The table lists the formation energy, density of states near the Fermi level and density of 9 crystals that contain silicon, calculated with HSE06 in the unnamed code.

| crystal | formation energy (eV/atom) | DOS within 0.2 eV of the Fermi level (states/eV per atom) | density (g/cm³) |
|---|---|---|---|
| TaSiC2 (P-4m2) | 0.1993 | 0.389 | 7.88 |
| SiSnP2 (I-42d) | 0.0707 | 0.041 | 4.05 |
| CuSiP2 (I-42d) | −0.1003 | 0.459 | 3.57 |
| CoSi2 (fluorite) | −0.3244 | 0.261 | 5.15 |
| CoPtSiGe (Pmc2_1) | −0.4677 | 0.114 | 10.80 |
| TaNi2Si2 (I4/mmm) | −0.5730 | 0.261 | 9.34 |
| NbNi2Si2 (I4/mmm) | −0.6491 | 0.289 | 6.99 |
| HfNi2Si2 (I4/mmm) | −0.8090 | 0.333 | 8.75 |
| ZrNi2Si2 (I4/mmm) | −0.8798 | 0.359 | 6.51 |

The density of states near the Fermi level varies without a clear pattern when the crystals are ordered by density. The highest density of states near the Fermi level in the table belongs to CuSiP2 (0.459 states/eV per atom), the lowest to SiSnP2 (0.041 states/eV per atom).